This memo covers 17 single layers that contain iodine. Their mean nearest-neighbour distance and band gap come from PBE calculations run in CP2K 2026.2 and are given in the table that follows.

| crystal | mean nearest-neighbour distance (Å) | band gap (eV) |
|---|---|---|
| Ge2IN | 2.1986 | 0.9 |
| NbSeSI2 | 2.5753 | 1.4 |
| Rh3IrAs4I4 | 2.5780 | 0.0 |
| WPI | 2.5786 | 0.0 |
| RhIr3As4I4 | 2.5831 | 0.0 |
| TaNbIn2P4I4 | 2.6331 | 0.3 |
| SrIF | 2.8470 | 4.5 |
| ZnGeI4 | 2.9321 | 1.7 |
| In4ICl3 | 2.9334 | 2.0 |
| NaInI4 | 2.9942 | 1.5 |
| BaIF | 3.0176 | 4.6 |
| In2ICl | 3.0276 | 2.0 |
| YBiI6 | 3.0564 | 2.9 |
| SnIBr | 3.1079 | 2.2 |
| LaBiI6 | 3.1422 | 3.0 |
| SrIBr | 3.1765 | 4.5 |
| SnI2 | 3.2354 | 2.1 |

Compare BaIF (mean nearest-neighbour distance 3.0176 Å) with In2ICl (mean nearest-neighbour distance 3.0276 Å). The mean nearest-neighbour distance is nearly the same, yet the band gap is 4.6 eV in one case and 2.0 eV in the other. Sorting by mean nearest-neighbour distance and by band gap gives broadly similar orders, since crystals with a larger mean nearest-neighbour distance tend to have a larger band gap. SnI2 and BaIF go against this tendency. The mean nearest-neighbour distance of SnI2 (3.2354 Å) is larger than that of BaIF (3.0176 Å), yet its band gap (2.1 eV) is smaller than the band gap of BaIF (4.6 eV).